### Table of distance to the site's neighbours and substitution energy for copper-doped crystals that contain oxygen

The distance to the site's neighbours and substitution energy in the following table are calculated values. They were obtained with r2SCAN+rVV10 in the unnamed code for 8 copper-doped crystals that contain oxygen.

| crystal | crystal structure | defect | mean distance to neighbours (Å) | substitution energy (eV) |
|---|---|---|---|---|
| PbTiO3 | P4mm | Cu-doped, cell of 40 atoms | 1.9521 | 10.02 |
| TiZnO3 | R3c | Cu-doped, cell of 40 atoms | 2.0882 | 2.18 |
| SnO | P4/nmm | Cu-doped, cell of 32 atoms | 1.9376 | 1.79 |
| BaNiO2 | Cmcm | Cu-doped, cell of 32 atoms | 1.9552 | 0.83 |
| La2MgMnO6 | R-3 | Cu-doped, cell of 40 atoms | 2.0172 | 5.00 |
| SrTiO3 | I4/mcm | Cu-doped, cell of 40 atoms | 1.9367 | 10.11 |
| HfSiO4 | I4_1/amd | Cu-doped, cell of 48 atoms | 2.2217 | 13.80 |
| CoPtO2 | R-3m | Cu-doped, cell of 28 atoms | 1.9506 | 0.14 |

With 2.2217 Å, the distance to the site's neighbours of Cu-doped HfSiO4 is the largest in this table. The distance to the site's neighbours of Cu-doped SrTiO3, 1.9367 Å, is the smallest. In this table, the distance to the site's neighbours and the substitution energy show no clear relation. Cu-doped SnO (distance to the site's neighbours 1.9376 Å, substitution energy 1.79 eV) and Cu-doped SrTiO3 (distance to the site's neighbours 1.9367 Å, substitution energy 10.11 eV) show that two crystals with nearly equal distance to the site's neighbours can differ clearly in substitution energy.

Each defect is neutral. Atoms added or removed are exchanged with the pure elements, and the energies are given on that basis.